Crystals of four elements: formation energy, mean nearest-neighbour distance and density

I ran r2SCAN calculations in VASP on 9 crystals of four elements, and the table below collects their formation energy, mean nearest-neighbour distance and density. Mean atomic masses come from the chemical formulas and are not part of the computed results.

| crystal | structure | formation energy (eV/atom) | mean nearest-neighbour distance (Å) | mean atomic mass (u) | density (g/cm³) |
|---|---|---|---|---|---|
| RuWCN | P3m1 | 0.08 | 2.103 | 77.7 | 12.651 |
| Ga4AsPN2 | I-42m | −0.28 | 2.123 | 51.6 | 5.362 |
| BaSc2ZrO6 | P4/mmm | −3.21 | 2.146 | 41.4 | 5.303 |
| Ba2TiRuO6 | Fm-3m | −2.77 | 2.159 | 52.0 | 6.735 |
| Mg2ZnSnO4 | P4/mmm | −1.84 | 2.261 | 37.1 | 5.309 |
| MgBeCd2S4 | P3m1 | −1.01 | 2.357 | 48.3 | 3.652 |
| Al3InAg4Se8 | C2 | −0.69 | 2.472 | 78.7 | 5.145 |
| HfTiTa2Si8 | Cm | −0.39 | 2.509 | 67.7 | 7.487 |
| TiIrRuW | P4mm | −0.23 | 2.576 | 131.2 | 14.419 |

On the whole, the mean atomic mass follows the formation energy: a higher formation energy mostly comes with a higher mean atomic mass. I note an exception in Ga4AsPN2 and Al3InAg4Se8. The formation energy is −0.28 eV/atom for Ga4AsPN2 and −0.69 eV/atom for Al3InAg4Se8, and the mean atomic mass is 51.6 u and 78.7 u, so the mean atomic mass of Ga4AsPN2 is lower. A second exception: MgBeCd2S4 has the higher formation energy (−1.01 eV/atom against −2.77 eV/atom for Ba2TiRuO6), yet its mean atomic mass is lower (48.3 u against 52.0 u). For the 3 entries that contain oxygen, the mean formation energy comes to −2.61 eV/atom. For the others it is −0.42 eV/atom. For formation energy, the range runs from −3.21 eV/atom for BaSc2ZrO6 up to 0.08 eV/atom for RuWCN.